**Density, mean nearest-neighbour distance and band gap in a set of crystals of space group P4_2/mnm**

This entry holds the density, mean nearest-neighbour distance and band gap of 13 crystals of space group P4_2/mnm, as calculated with r2SCAN in VASP. Unlike the other columns, the mean atomic mass is taken from the formula rather than calculated.

| crystal | density (g/cm³) | mean nearest-neighbour distance (Å) | band gap (eV) | mean atomic mass (u) |
|---|---|---|---|---|
| NbO2 | 5.9 | 2.01 | 0.0 | 42 |
| Ga3Re | 8.9 | 2.50 | 0.0 | 99 |
| SbO2 | 6.3 | 2.13 | 0.0 | 51 |
| Tl3Fe | 11.1 | 2.75 | 0.0 | 167 |
| V2MoS6 | 4.0 | 2.27 | 0.0 | 43 |
| TiS2 | 3.2 | 2.37 | 0.0 | 37 |
| InP | 4.5 | 2.54 | 1.2 | 73 |
| KNiPS4 | 2.3 | 2.25 | 1.2 | 37 |
| BaO | 4.7 | 2.57 | 2.0 | 77 |
| ZnSe | 5.0 | 2.43 | 2.0 | 72 |
| MgSb2O6 | 6.0 | 1.99 | 2.0 | 40 |
| LiO | 2.0 | 1.71 | 3.7 | 11 |
| MgS | 2.0 | 2.43 | 4.1 | 28 |

The mean nearest-neighbour distance is largest for Tl3Fe, with 2.75 Å, and smallest for LiO, with 1.71 Å. In most pairs of crystals, the one with the higher mean atomic mass also has the larger mean nearest-neighbour distance. For SbO2 and MgS the order is different: SbO2 has the higher mean atomic mass (51 u versus 28 u), while its mean nearest-neighbour distance (2.13 Å) is smaller than that of MgS (2.43 Å).